The maximum gap near the Fermi level and maximum atomic spin moment in the following table are calculated values. They were obtained with PBE in Quantum ESPRESSO for 9 point defects in crystals that contain hafnium. For the structure relaxation, PBEsol was used, which is not the method behind the values shown here.

```json
[
  {"crystal": "HfSi5N8", "crystal structure": "I-4", "defect": "N vacancy (next to 3 Si), cell of 27 atoms", "max. gap near the Fermi level (eV)": 1.19, "max. spin moment of an atom (μB)": 0.075},
  {"crystal": "Hf3N4", "crystal structure": "I-43d", "defect": "Hf vacancy, cell of 27 atoms", "max. gap near the Fermi level (eV)": 1.75, "max. spin moment of an atom (μB)": 0.393},
  {"crystal": "ZrHfGe2O8", "crystal structure": "I-4", "defect": "Bi-doped, cell of 24 atoms", "max. gap near the Fermi level (eV)": 2.31, "max. spin moment of an atom (μB)": 0.142},
  {"crystal": "BaSrHf2O6", "crystal structure": "Cmmm", "defect": "8.33% N", "max. gap near the Fermi level (eV)": 2.55, "max. spin moment of an atom (μB)": 0.588},
  {"crystal": "ZrHfO4", "crystal structure": "P-4m2", "defect": "Zr vacancy, cell of 23 atoms", "max. gap near the Fermi level (eV)": 3.07, "max. spin moment of an atom (μB)": 0.622},
  {"crystal": "Hf2SiGeO8", "crystal structure": "I-4m2", "defect": "12.5% N", "max. gap near the Fermi level (eV)": 3.09, "max. spin moment of an atom (μB)": 0.514},
  {"crystal": "HfZn2GeO6", "crystal structure": "R3", "defect": "Nb-doped, cell of 40 atoms", "max. gap near the Fermi level (eV)": 3.17, "max. spin moment of an atom (μB)": 0.398},
  {"crystal": "Zr3HfO8", "crystal structure": "Pmm2", "defect": "Nb-doped, cell of 24 atoms", "max. gap near the Fermi level (eV)": 3.38, "max. spin moment of an atom (μB)": 0.445},
  {"crystal": "HfO2", "crystal structure": "P4_2/nmc", "defect": "La-doped, cell of 24 atoms", "max. gap near the Fermi level (eV)": 4.72, "max. spin moment of an atom (μB)": 0.092}
]
```

With 4.72 eV, the maximum gap near the Fermi level of La-doped HfO2 is the largest in this table. The maximum gap near the Fermi level of the N vacancy in HfSi5N8, 1.19 eV, is the smallest. If you sort the crystals by maximum atomic spin moment, the maximum gap near the Fermi level column shows no clear pattern. The Hf vacancy in Hf3N4 (maximum atomic spin moment 0.393 μB, maximum gap near the Fermi level 1.75 eV) and Nb-doped HfZn2GeO6 (maximum atomic spin moment 0.398 μB, maximum gap near the Fermi level 3.17 eV) show that two crystals with nearly equal maximum atomic spin moment can differ clearly in maximum gap near the Fermi level.